The table lists volume per atom, shear modulus and elastic constant C11 for 11 crystals that contain gallium, calculated with PET-OMAD-S in UPET.

| crystal | volume per atom (Å³) | shear modulus (GPa) | C11 (GPa) |
|---|---|---|---|
| GaIn2Sb3 (P3m1) | 32.56 | 21.95 | 75.5 |
| GaIn3As2P2 (R3m) | 25.46 | 28.81 | 104.8 |
| AlGa2Bi3 (P-3m1) | 25.27 | 4.12 | 46.6 |
| GaInS3 (P6_3/mmc) | 20.94 | 25.06 | 104.5 |
| CaZnGaPt (R3m) | 20.16 | 26.52 | 147.7 |
| Ga4SbP2N (P-4m2) | 19.26 | 38.96 | 135.9 |
| CaZn2Ga2 (P4/nmm) | 18.35 | 30.88 | 91.3 |
| GaAg2BS4 (I-4) | 18.26 | 22.10 | 111.9 |
| GaAl3N4 (P-4m2) | 10.71 | 110.68 | 371.4 |
| LiGaC (half-Heusler) | 10.04 | 118.32 | 325.9 |
| AlGa2BN4 (P3m1) | 9.81 | 76.06 | 292.0 |

On the whole, the shear modulus is higher for crystals whose elastic constant C11 is higher. The tendency fails for GaAg2BS4 compared with CaZn2Ga2. Its elastic constant C11 is higher (111.9 GPa against 91.3 GPa), but its shear modulus is lower (22.10 GPa against 30.88 GPa).